For 8 crystals of space group R-3m that contain selenium, I calculated band gap and formation energy with r2SCAN in VASP 6.6.1, and the table collects them. Mean atomic mass in the table comes from the formula, not from the calculations.

| crystal | mean atomic mass (u) | band gap (eV) | formation energy (eV/atom) |
|---|---|---|---|
| K2CdSe2O6 | 40.4 | 4.43 | -1.438 |
| Sn2SeO3 | 60.7 | 2.10 | -1.326 |
| Ge4SnSe3S2 | 71.0 | 0.00 | -0.178 |
| LiSbSe2 | 71.7 | 0.88 | -0.712 |
| Zr4HfSe10 | 88.9 | 0.00 | -1.220 |
| Sb4Se3 | 103.4 | 0.00 | -0.181 |
| Sn5Te3Se2 | 113.4 | 0.00 | -0.315 |
| Sn2Te3Se | 116.5 | 0.00 | -0.187 |

Mostly, the crystals with a larger band gap show a lower formation energy. Against the tendency, LiSbSe2 and Zr4HfSe10 stand the other way round in formation energy: LiSbSe2 has the larger band gap (0.88 eV vs. 0.00 eV), but a formation energy of -0.712 eV/atom, which is higher than -1.220 eV/atom. For K2CdSe2O6 the formation energy is -1.438 eV/atom, the lowest in the set, whereas Ge4SnSe3S2 reaches -0.178 eV/atom, the highest.